The table lists the distance to the site's neighbours and maximum gap near the Fermi level of 13 point defects in crystals that contain beryllium, calculated with PBEsol in VASP.

| crystal | crystal structure | defect | mean distance to neighbours (Å) | max. gap near the Fermi level (eV) |
|---|---|---|---|---|
| LiBeAs | P4/nmm | Sn-doped, cell of 24 atoms | 2.50 | 0.40 |
| Be2SiGeP4 | I-4 | Sb-doped, cell of 32 atoms | 2.43 | 0.47 |
| Zn2BeHgTe4 | Pmm2 | Sb-doped, cell of 32 atoms | 2.58 | 0.66 |
| BeS2 | Cccm | 25% Lu, +4.5% biaxial strain in the (001) plane | 2.49 | 0.78 |
| La3BePS4 | P-43m | Ag-doped, cell of 36 atoms | 2.39 | 1.05 |
| Zn2BeCd3S6 | P3m1 | Al-doped, cell of 36 atoms | 2.28 | 1.21 |
| Be2GaCuSe4 | I-42m | Ag-doped, cell of 32 atoms | 2.52 | 1.56 |
| BeTeO4 | I-4 | Au-doped, cell of 30 atoms | 2.07 | 1.67 |
| BeSiN2 | I-42d | C-doped, cell of 32 atoms | 1.82 | 2.14 |
| BeSe | zinc blende | As-doped, cell of 54 atoms | 2.21 | 2.17 |
| ZnBe3O4 | I-42m | Al-doped, +0.5% biaxial strain in the (001) plane, cell of 40 atoms | 1.78 | 3.94 |
| KBe2BO3F2 | R32 | Cl-doped, cell of 36 atoms | 2.04 | 5.73 |
| BeF2 | P6_222 | B-doped, cell of 27 atoms | 1.42 | 7.73 |

The largest distance to the site's neighbours in the table belongs to Sb-doped Zn2BeHgTe4 (2.58 Å), the smallest to B-doped BeF2 (1.42 Å). Broadly, a larger maximum gap near the Fermi level goes with a smaller distance to the site's neighbours in this set. Despite a maximum gap near the Fermi level of 1.56 eV, larger than the 0.47 eV of Sb-doped Be2SiGeP4, Ag-doped Be2GaCuSe4 has a distance to the site's neighbours of 2.52 Å, which is larger than the 2.43 Å of Sb-doped Be2SiGeP4. Another exception is Sb-doped Zn2BeHgTe4. Compared with Sn-doped LiBeAs, it has a larger maximum gap near the Fermi level, 0.66 eV against 0.40 eV, yet a distance to the site's neighbours that is larger, 2.58 Å against 2.50 Å.